Crystals of space group P6_3/mmc: volume per atom, formation energy and density

The following 13 crystals of space group P6_3/mmc are listed with their volume per atom, formation energy and density, as calculated in MACE 0.3.16 with MACE-MPA-0. Unlike the other values, the mean atomic mass is not computed. It is derived from the formula.

```
crystal    mean atomic mass (u)  volume per atom (Å³)  formation energy (eV/atom)  density (g/cm³)
RbAuTe2                  134.41                 33.47                     −0.2917              6.7
CaIn2                     89.91                 27.19                     −0.4478              5.5
LiAgSn                    77.84                 20.04                     −0.2363              6.5
LiAuSn                   107.54                 19.63                     −0.4364              9.1
LaCrGe3                   81.76                 19.16                     −0.4597              7.1
Zr2InC                    77.32                 18.36                     −0.7436              7.0
LiCuSn                    63.07                 17.19                     −0.2237              6.1
CoGe                      65.78                 16.75                      0.2113              6.5
Ti2AlB                    33.38                 14.63                     −0.3927              3.8
TaCr2                     94.98                 13.95                     −0.1196             11.3
Zn2AlInO5                 39.17                 11.87                     −2.0437              5.5
AlAuO2                    63.99                 11.53                     −1.9976              9.2
ScTaN2                    63.48                 10.84                     −1.7058              9.7
```

The table shows a tendency toward a larger volume per atom in crystals with a higher mean atomic mass. The tendency does not hold for TaCr2 and Zr2InC. Although the mean atomic mass of TaCr2 (94.98 u) is higher than that of Zr2InC (77.32 u), its volume per atom (13.95 Å³) is smaller than that of Zr2InC (18.36 Å³). A further exception is AlAuO2. Its mean atomic mass of 63.99 u is higher than that of Ti2AlB (33.38 u), but its volume per atom of 11.53 Å³ is smaller than the 14.63 Å³ of Ti2AlB. With only one element changing down its group, the volume per atom does not move monotonically (LiCuSn 17.19 Å³, LiAgSn 20.04 Å³, LiAuSn 19.63 Å³). The 3 crystals that contain aluminium have a mean volume per atom of 12.68 Å³, the others one of 19.66 Å³. Volume per atom: maximum 33.47 Å³ (RbAuTe2), minimum 10.84 Å³ (ScTaN2).